### Exercise: comparing bulk modulus, maximum zone-centre phonon frequency without LO shift, minimum optical phonon frequency and shear modulus across crystals that contain manganese

Here are 9 crystals that contain manganese together with their bulk modulus, maximum zone-centre phonon frequency without LO shift, minimum optical phonon frequency and shear modulus. These values are calculated, not measured: the method is PET-OMat-S, and the program is UPET 0.3.1.

| crystal | bulk modulus (GPa) | max. phonon at Γ, no LO shift (cm⁻¹) | min. optical phonon at Γ (cm⁻¹) | shear modulus (GPa) |
|---|---|---|---|---|
| MnAuSi (half-Heusler) | 98.35 | 222 | 191.9 | 23.96 |
| MnReS4 (P2/m) | 95.55 | 443 | 154.6 | 101.54 |
| Mn3Fe2Ni3 (Pmmm) | 104.24 | 268 | 145.2 | 83.24 |
| MnFe2CoB2 (Cm) | 181.12 | 560 | 137.7 | 124.09 |
| MnRhBiAs (P3m1) | 72.89 | 228 | 118.0 | 24.99 |
| MnFe2NiB2 (Fmm2) | 223.69 | 532 | 91.5 | 121.21 |
| MnAlRu6 (P4/mmm) | 230.46 | 287 | 80.2 | 92.57 |
| VMn5Co4 (P4/mmm) | 171.31 | 296 | 75.6 | 83.26 |
| Mn7Co (Pmmm) | 92.89 | 268 | 60.1 | 79.51 |

Now compare maximum zone-centre phonon frequency without LO shift with shear modulus. On the whole, the crystals with a higher maximum zone-centre phonon frequency without LO shift are also the ones whose shear modulus is higher. An exception appears with VMn5Co4 and MnAlRu6. Although VMn5Co4 has the higher maximum zone-centre phonon frequency without LO shift (296 cm⁻¹ against 287 cm⁻¹), its shear modulus of 83.26 GPa is lower than the 92.57 GPa of MnAlRu6.